# Calculated defect formation energy and density of states near the Fermi level for silicon vacancies

Below you'll find defect formation energy and density of states near the Fermi level for 7 silicon vacancies. These are calculated values (PBEsol, run in GPAW).

\begin{tabular}{lrrrr}
\hline
crystal & crystal structure & defect & defect formation energy (eV) & DOS within 0.4 eV of the Fermi level (states/eV per atom) \\
\hline
TaSiAs & P4/nmm & Si vacancy, cell of 23 atoms & 2.267 & 0.324 \\
Si14GeC & P3m1 & Si vacancy (site 6 of 14), cell of 47 atoms & 3.361 & 0.142 \\
Hf2Si2PI & P4mm & Si vacancy, cell of 23 atoms & 2.342 & 0.321 \\
ZrTi3Si3Ge & Pm & Si vacancy (site 2 of 3), cell of 31 atoms & 2.628 & 0.529 \\
NbSi3C4 & P3m1 & Si vacancy (site 1 of 3), cell of 31 atoms & 6.769 & 0.299 \\
SrAl2Si2 & P-3m1 & Si vacancy, cell of 29 atoms & 1.740 & 0.225 \\
W3Si4Ge2 & Fmm2 & Si vacancy (next to 4 Ge, 1 Si and 5 W), cell of 26 atoms & 2.205 & 0.343 \\
\hline
\end{tabular}

At the top end for defect formation energy is the Si vacancy in NbSi3C4 with 6.769 eV. At the bottom is the Si vacancy in SrAl2Si2 with 1.740 eV. Comparing the density of states near the Fermi level with the defect formation energy across the table, there is no clear pattern. All defects here are neutral. Their energies assume atoms are exchanged with the pure elements.